Here we present ionisation energy, electron affinity, band gap and surface energy for 8 films that contain antimony, all calculated with PBE in SIESTA.

```
crystal            crystal structure    film  ionisation energy (eV)  electron affinity (eV)  band gap (eV)  surface energy (J/m²)
Al4Sb2AsP(11-20)                 R3m  10.5 Å                    4.84                    4.27           0.57                    0.6
Ga3SbAs2(11-20)                 P3m1   6.3 Å                    4.79                    4.46           0.33                    0.5
AlGa2SbAs2(100)                 Imm2   4.2 Å                    4.89                    3.73           1.16                    0.5
AlSb(10-10)                 wurtzite   3.8 Å                    5.07                    3.14           1.93                    0.5
AlGaSbAs(11-20)                 P3m1   8.5 Å                    4.95                    3.78           1.18                    0.4
CuSbSe2(010)                    Pnma   6.1 Å                    5.01                    4.18           0.83                    0.3
AlGaIn3Sb3N2(010)                 Cm   4.0 Å                    4.99                    3.48           1.51                    0.2
BiSb3Te4Se2(010)                  Cm   4.2 Å                    4.96                    3.48           1.49                    0.2
```

In this set, the ionisation energy spans 4.79 eV (Ga3SbAs2(11-20)) to 5.07 eV (AlSb(10-10)). The ionisation energy and the band gap broadly rise together: where the ionisation energy is higher, the band gap is mostly larger. CuSbSe2(010) and AlGaSbAs(11-20) go against this trend: CuSbSe2(010) has the higher ionisation energy of the two (5.01 eV against 4.95 eV), yet its band gap is smaller (0.83 eV against 1.18 eV). The mean ionisation energy comes to 4.87 eV across the 4 crystals that contain arsenic, and to 5.01 eV across the others.